Calculated electron affinity, band gap, mean nearest-neighbour distance and ionisation energy of films that contain gallium

Using r2SCAN as implemented in the unnamed code, we computed the electron affinity, band gap, mean nearest-neighbour distance and ionisation energy of 11 films that contain gallium. The table below summarizes these values.

```
crystal,crystal structure,film,electron affinity (eV),band gap (eV),mean nearest-neighbour distance (Å),ionisation energy (eV)
GaInSb2(100),Pmn2_1,8.9 Å,3.89,0.89,2.6926,4.8
GaHgSbTe(11-20),R3m,6.6 Å,4.55,0.52,2.6595,5.1
GaSb(110),–,"9 Å, Sb at the surface",3.92,0.70,2.6300,4.6
GaIn2AsP2(010),Cc,12.3 Å,4.00,1.38,2.4340,5.4
AlGaIn2P4(010),Cm,10.1 Å,4.20,1.40,2.3956,5.6
Ga3As2P(100),I-4m2,8.0 Å,3.97,1.33,2.3854,5.3
Al2GaAsP2(010),Imm2,7.8 Å,4.17,1.53,2.3521,5.7
Ga2BSbAs2(11-20),P3m1,3.9 Å,3.80,1.56,2.2322,5.4
AlGaBAs3(11-20),P3m1,3.8 Å,3.81,1.94,2.1879,5.7
AlGaAsN(11-20),P3m1,3.6 Å,3.02,2.74,1.9503,5.8
NbGaO4(100),I-4m2,5.7 Å,4.48,2.26,1.8831,6.7
```

The band gap and the ionisation energy largely move together, so a larger band gap mostly comes with a higher ionisation energy. The trend does not hold for Ga2BSbAs2(11-20) and AlGaIn2P4(010). Although the band gap of Ga2BSbAs2(11-20), 1.56 eV, is larger than that of AlGaIn2P4(010), 1.40 eV, its ionisation energy is lower, at 5.4 eV against 5.6 eV.